**Computed gap between filled and empty levels, maximum shift of a host atom and defect formation energy for a set of point defects in crystals that contain arsenic**

This table contains 11 point defects in crystals that contain arsenic. Their gap between filled and empty levels, maximum shift of a host atom and defect formation energy were not taken from experiment but calculated with PBEsol in the unnamed plane-wave code.

```
crystal       crystal structure                                                                     defect  gap between filled and empty levels (eV)  max. shift of a host atom (Å)  defect formation energy (eV)
AlGa3SbAs2P                  Cm                                           P interstitial, cell of 33 atoms                                     0.079                            0.7                          2.35
AgHgAsS3                     Cc                                               Hg vacancy, cell of 35 atoms                                     0.000                            0.6                          1.93
Ga5AsP4                      Cm                                  P vacancy (site 4 of 4), cell of 29 atoms                                     0.000                            0.5                          3.46
GaAs                     Cmc2_1  H interstitial, +1% biaxial strain in the (10-10) plane, cell of 33 atoms                                     0.000                            0.5                          1.57
Ga7Sb4As3                    Cm                                           F interstitial, cell of 29 atoms                                     0.000                            0.3                         -2.16
Ga4BSb2As3                  R3m                           B-on-Ga antisite (site 1 of 4), cell of 40 atoms                                     0.000                            0.3                          1.71
Ga3As2P                    Imm2                 As-on-Ga antisite (next to 2 As and 2 P), cell of 30 atoms                                     0.554                            0.2                          2.16
Al2In3As2P3                 R3m                          Al-on-In antisite (site 1 of 3), cell of 30 atoms                                     0.687                            0.2                         -0.66
In4AsP3                    P3m1                                         P-on-As antisite, cell of 32 atoms                                     0.344                            0.1                         -0.07
FeAsS                    P2_1/c                                         Fe-on-S antisite, cell of 36 atoms                                     0.159                            0.1                          4.19
Al4GaInAs2P4                 C2                                        Al-on-Ga antisite, cell of 48 atoms                                     1.344                            0.0                         -0.34
```

The average gap between filled and empty levels differs between the 3 crystals that contain indium (0.792 eV) and the rest of the table (0.099 eV). Crystals with a larger maximum shift of a host atom tend to have a smaller gap between filled and empty levels. An exception to this tendency is the P interstitial in AlGa3SbAs2P: its maximum shift of a host atom is larger than that of the F interstitial in Ga7Sb4As3 (0.7 Å against 0.3 Å), yet its gap between filled and empty levels is larger (0.079 eV against 0.000 eV). A further exception is found for the As-on-Ga antisite in Ga3As2P and the Fe-on-S antisite in FeAsS: the maximum shift of a host atom of the As-on-Ga antisite in Ga3As2P is larger (0.2 Å against 0.1 Å), yet its gap between filled and empty levels is larger (0.554 eV against 0.159 eV).

All defects are treated as neutral. Their energies refer to atoms exchanged with the pure elements.